# Results for crystals of the WC type: lattice parameter a and formation energy

This table gives the lattice parameter a and formation energy of 12 crystals of the WC type. The values are results of calculations with PET-OMat-S in UPET 0.3.1.

| crystal | a (Å) | formation energy (eV/atom) |
|---|---|---|
| GdN | 3.40 | -1.259 |
| NbN | 2.98 | -1.146 |
| AlN | 2.83 | -0.685 |
| TiAl | 2.88 | -0.257 |
| RhMo | 2.78 | -0.098 |
| RhRu | 2.73 | 0.032 |
| FeCo | 2.42 | 0.070 |
| CuIr | 2.67 | 0.112 |
| AgIr | 2.75 | 0.357 |
| HfV | 3.02 | 0.376 |
| AuIr | 2.79 | 0.412 |
| BP | 3.03 | 0.897 |

Among these crystals, the lattice parameter a of GdN is largest, namely 3.40 Å. That of FeCo is smallest, namely 2.42 Å. Here the formation energy does not follow the lattice parameter a in any clear way.

Of the crystals listed, 3 contain nitrogen. Their mean lattice parameter a is 3.07 Å. The mean for the remainder is 2.79 Å. Going down the group in the series CuIr 2.67 Å, AgIr 2.75 Å, AuIr 2.79 Å, the lattice parameter a rises steadily.